Change in volume per atom, distance to the site's neighbours and gap between filled and empty levels across point defects in crystals that contain oxygen

The table below lists change in volume per atom, distance to the site's neighbours and gap between filled and empty levels for 13 point defects in crystals that contain oxygen. All values were calculated with HISS in the unnamed code.

\begin{tabular}{lrrrrr}
\hline
crystal & crystal structure & defect & change in volume (\%) & mean distance to neighbours (Å) & gap between filled and empty levels (eV) \\
\hline
Mg2SiO4 & P-3m1 & Ga-doped, cell of 42 atoms & 1.260 & 1.827 & 1.002 \\
NbGaO4 & P2/c & V-doped, cell of 48 atoms & -0.955 & 1.898 & 4.926 \\
ZnWO4 & P2/c & Mo-doped, cell of 24 atoms & -0.101 & 1.925 & 4.981 \\
LaNbO4 & I4\_1/a & Hf-doped, cell of 48 atoms & 0.219 & 1.970 & 0.000 \\
GeO2 & rutile & 6.25\% Se & 1.495 & 1.973 & 3.943 \\
CaSiO3 & cubic perovskite & Bi-doped, cell of 40 atoms & 8.873 & 2.028 & 1.317 \\
GdTaO4 & C2/c & F-doped, cell of 24 atoms & 1.330 & 2.069 & 1.862 \\
La2MgGeO6 & R-3 & Bi-doped, cell of 70 atoms & 2.978 & 2.125 & 1.782 \\
ZrO2 & P2\_1/c & 6.25\% Ru & -0.505 & 2.134 & 3.493 \\
SrTiO3 & I4/mcm & S-doped, cell of 40 atoms & 3.402 & 2.281 & 3.507 \\
YCuO2 & R-3m & La-doped, cell of 28 atoms & 2.483 & 2.411 & 4.465 \\
MgGeO3 & R-3 & 16.7\% S & 21.263 & 2.505 & 5.556 \\
SrO2 & Cmcm & 25\% Ba & 5.473 & 2.642 & 5.220 \\
\hline
\end{tabular}

The distance to the site's neighbours ranges from 1.827 Å for Ga-doped Mg2SiO4 to 2.642 Å for SrO2 with 25% Ba. Crystals with a larger change in volume per atom mostly have a larger distance to the site's neighbours as well. It is a tendency, not a strict rule.

GeO2 with 6.25% Se and ZrO2 with 6.25% Ru go against this. GeO2 with 6.25% Se has the larger change in volume per atom, 1.495 % against −0.505 %. Yet its distance to the site's neighbours is smaller, 1.973 Å against 2.134 Å. Bi-doped CaSiO3 and La-doped YCuO2 also go against the tendency. With 8.873 % against 2.483 %, Bi-doped CaSiO3 has the larger change in volume per atom. Its distance to the site's neighbours of 2.028 Å is still smaller than the 2.411 Å of La-doped YCuO2.